## Density, minimum optical phonon frequency, mean nearest-neighbour distance and maximum zone-centre phonon frequency without LO shift for crystals of space group P3m1

This table holds density, minimum optical phonon frequency, mean nearest-neighbour distance and maximum zone-centre phonon frequency without LO shift of 10 crystals of space group P3m1. None of it is measured. I calculated everything with PET-OMAD-S in UPET 0.3.1.

| crystal | density (g/cm³) | min. optical phonon at Γ (cm⁻¹) | mean nearest-neighbour distance (Å) | max. phonon at Γ, no LO shift (cm⁻¹) |
|---|---|---|---|---|
| Al2In3BN6 | 5.6 | -156.9 | 1.891 | 1149.2 |
| AlW2N3 | 10.8 | 32.3 | 1.915 | 958.5 |
| TaSi5Ge3C3 | 5.1 | -37.8 | 2.058 | 751.5 |
| Al2CS | 2.7 | 152.2 | 2.035 | 724.1 |
| HfTa2CN2 | 14.7 | 93.0 | 2.199 | 664.0 |
| Hf2NbC2N | 11.7 | 111.1 | 2.239 | 644.4 |
| HfMoN | 12.0 | 109.0 | 2.148 | 572.1 |
| InAgS2 | 4.9 | 26.4 | 2.446 | 331.2 |
| Ge4SnPb | 6.2 | 27.2 | 2.569 | 247.6 |
| Zn4Te3Se | 5.6 | 33.8 | 2.558 | 217.6 |

A larger mean nearest-neighbour distance tends to go with a lower maximum zone-centre phonon frequency without LO shift, though not in every case. Compare TaSi5Ge3C3 and Al2CS. The mean nearest-neighbour distance of TaSi5Ge3C3 is larger (2.058 Å against 2.035 Å), but its maximum zone-centre phonon frequency without LO shift, 751.5 cm⁻¹, is higher than that of Al2CS, 724.1 cm⁻¹. Ge4SnPb has the largest mean nearest-neighbour distance in the table, 2.569 Å. Al2In3BN6 has the smallest, 1.891 Å. Where the table shows a frequency below zero, the mode is imaginary. So the structure, in this form, is not stable. Not all of these crystals are known to be makeable. Some are only hypothetical, and calculations like these do not settle the question.